## Values of minimum direct gaps calculated for crystals that contain carbon

We calculated the minimum direct gaps of 6 crystals that contain carbon with PBEsol+D3(BJ) in VASP and list the results below. Before these calculations, the geometries were relaxed with PBE. The mean atomic mass requires no calculation, since the formula alone fixes it.

```
crystal   structure  minimum direct gap (eV)  mean atomic mass (u)
Cs4PbTeC        R3m                    1.036                   125
K4PbTeC         R3m                    1.118                    72
Na4PbTeC        R3m                    0.993                    63
Al2CS           R3m                    1.733                    25
SiC        wurtzite                    3.813                    20
SiGeC14        Imm2                    1.431                    17
```

The mean atomic mass broadly decreases as the minimum direct gap increases across the table. One departure from this trend concerns Cs4PbTeC and Na4PbTeC. Although the minimum direct gap of Cs4PbTeC is larger (1.036 eV versus 0.993 eV), its mean atomic mass is higher (125 u versus 63 u).